Volume per atom and density of crystals that contain indium

This table gives calculated volume per atom and density for 13 crystals that contain indium. The method is PBE, and the calculations were done in VASP. No calculation lies behind the mean atomic mass. It follows directly from the formula.

\begin{tabular}{lrrrr}
\hline
crystal & structure & volume per atom (Å³) & density (g/cm³) & mean atomic mass (u) \\
\hline
Li2LuInI6 & Fm-3m & 48.9 & 3.62 & 106.51 \\
In4Tl4I3Br4Cl & I4mm & 35.6 & 5.86 & 125.79 \\
Rb3InO2 & R-3c & 33.5 & 3.33 & 67.20 \\
In2SbAs & Pmc2\_1 & 33.0 & 5.36 & 106.58 \\
In5Sb2As3 & C2 & 32.2 & 5.37 & 104.24 \\
InSb & WC type & 27.7 & 7.09 & 118.29 \\
Ga4In3As7 & R3m & 26.3 & 5.18 & 81.99 \\
Sc2In & P6\_3/mmc & 23.3 & 4.87 & 68.24 \\
InNiCuSb & Pm & 17.7 & 8.41 & 89.70 \\
AlIn5N6 & P31m & 15.0 & 6.31 & 57.09 \\
AlGaIn5N7 & R3m & 14.7 & 6.22 & 54.92 \\
AlIn3O6 & R-3 & 12.1 & 6.41 & 46.74 \\
ScGaIn2N4 & Cmmm & 12.0 & 6.92 & 50.04 \\
\hline
\end{tabular}

The volume per atom is largest for Li2LuInI6, at 48.9 Å³, and smallest for ScGaIn2N4, at 12.0 Å³. As a rule here, the volume per atom is larger in crystals whose mean atomic mass is higher. InSb and Rb3InO2 go against this. Although InSb has the higher mean atomic mass of the two (118.29 u and 67.20 u), its volume per atom of 27.7 Å³ is smaller than the 33.5 Å³ of Rb3InO2. Li2LuInI6 and In2SbAs have nearly the same mean atomic mass, 106.51 u and 106.58 u, but clearly different volumes per atom: 48.9 Å³ and 33.0 Å³. The mean volume per atom is 13.9 Å³ for the 3 crystals that contain nitrogen and 29.0 Å³ for all others.